# Point defects in crystals that contain iodine: distance to the site's neighbours, maximum atomic spin moment and gap between filled and empty levels

This table contains calculated values of the distance to the site's neighbours, maximum atomic spin moment and gap between filled and empty levels for 11 point defects in crystals that contain iodine. The calculations were made with PBE in GPAW 26.7.0.

```
crystal  crystal structure                      defect  mean distance to neighbours (Å)  max. spin moment of an atom (μB)  gap between filled and empty levels (eV)
PbICl                 Pnma  Te-doped, cell of 24 atoms                             3.19                              0.26                                      0.00
Na3ICl2              P-3m1   S-doped, cell of 24 atoms                             2.97                              0.37                                      0.00
RbI              CsCl type  Te-doped, cell of 32 atoms                             3.88                              0.30                                      0.00
RbNaHI                P4mm                      25% Te                             3.20                              0.29                                      0.00
BaI2                  Pnma                    12.5% Se                             3.22                              0.31                                      0.73
GaCuI4                 I-4  Sn-doped, cell of 30 atoms                             2.94                              0.10                                      0.12
Ba2I2O                Ibam                      25% Se                             3.82                              0.30                                      0.15
InTeI                    –             12.5% Sb, sheet                             2.86                              0.19                                      0.35
BiTeI                    –             14.3% Si, sheet                             2.95                              0.18                                      0.29
CsI3                  Pnma                      25% Ba                             3.82                              0.26                                      0.48
LiI               wurtzite  Te-doped, cell of 36 atoms                             2.88                              0.33                                      0.45
```

Sorting by the gap between filled and empty levels does not bring the distance to the site's neighbours into any recognisable order.